# Point defects in crystals that contain gallium compared by maximum gap near the Fermi level and maximum atomic spin moment

We start from 8 point defects in crystals that contain gallium. For each of them the table gives the maximum gap near the Fermi level and maximum atomic spin moment, calculated at the PBEsol level with SIESTA 5.4.2. We did not relax the structures again, since they had already been relaxed with PBE.

| crystal | crystal structure | defect | max. gap near the Fermi level (eV) | max. spin moment of an atom (μB) |
|---|---|---|---|---|
| GaCuI4 | I-4 | Sn-doped, cell of 30 atoms | 1.25 | 0.15 |
| Ga2CdTe4 | I-4 | Ga vacancy (site 2 of 2), cell of 34 atoms | 0.46 | 0.20 |
| AlGaO3 | C2/m | 25% Zn | 2.62 | 0.22 |
| GaInCu2O4 | P-3m1 | Pt-doped, cell of 32 atoms | 0.39 | 0.35 |
| Ga2CdO4 | spinel | Ga vacancy, cell of 27 atoms | 1.07 | 0.42 |
| ScGa3O6 | R3 | Ga vacancy (site 3 of 3), cell of 39 atoms | 2.62 | 0.47 |
| CaGa4O7 | C2/c | Ga vacancy (site 1 of 2), cell of 23 atoms | 1.79 | 0.78 |
| MnGa2S4 | I-4 | 25% Zn | 0.61 | 4.19 |

Knowing the maximum atomic spin moment of a crystal here tells us little about its maximum gap near the Fermi level. The maximum atomic spin moment ranges from 0.15 μB for Sn-doped GaCuI4 to 4.19 μB for MnGa2S4 with 25% Zn.